## Crystals that contain gallium: minimum direct gaps

The table lists the minimum direct gaps of 8 crystals that contain gallium, calculated with mBJ in VASP 6.6.1. Prior to these calculations, the crystal structures were relaxed with PBEsol. The mean atomic mass in the table is determined by the composition alone and is not an output of the calculations.

\begin{tabular}{lrrr}
\hline
crystal & structure & minimum direct gap (eV) & mean atomic mass (u) \\
\hline
Al3GaO6 & R3 & 6.8 & 25 \\
AlGa3O6 & R3 & 5.5 & 33 \\
Al2GaN3 & Cmc2\_1 & 4.6 & 28 \\
GaInO3 & R32 & 3.8 & 47 \\
Sc3GaN4 & R-3m & 2.5 & 33 \\
Al2GaIn2As5 & Imm2 & 1.4 & 73 \\
GaInN2 & R3m & 1.3 & 53 \\
GaCd2AgO4 & P2/m & 0.6 & 58 \\
\hline
\end{tabular}

The largest minimum direct gap in the table is found for Al3GaO6, with 6.8 eV. The smallest minimum direct gap is that of GaCd2AgO4, with 0.6 eV. A higher mean atomic mass is mostly accompanied by a smaller minimum direct gap in this table. One deviation concerns AlGa3O6 and Al2GaN3: with 33 u against 28 u, AlGa3O6 has the higher mean atomic mass, yet its minimum direct gap, 5.5 eV, is larger than the 4.6 eV of Al2GaN3. For the 4 crystals that contain aluminium, the mean minimum direct gap is 4.6 eV. For the remaining crystals it is 2.0 eV.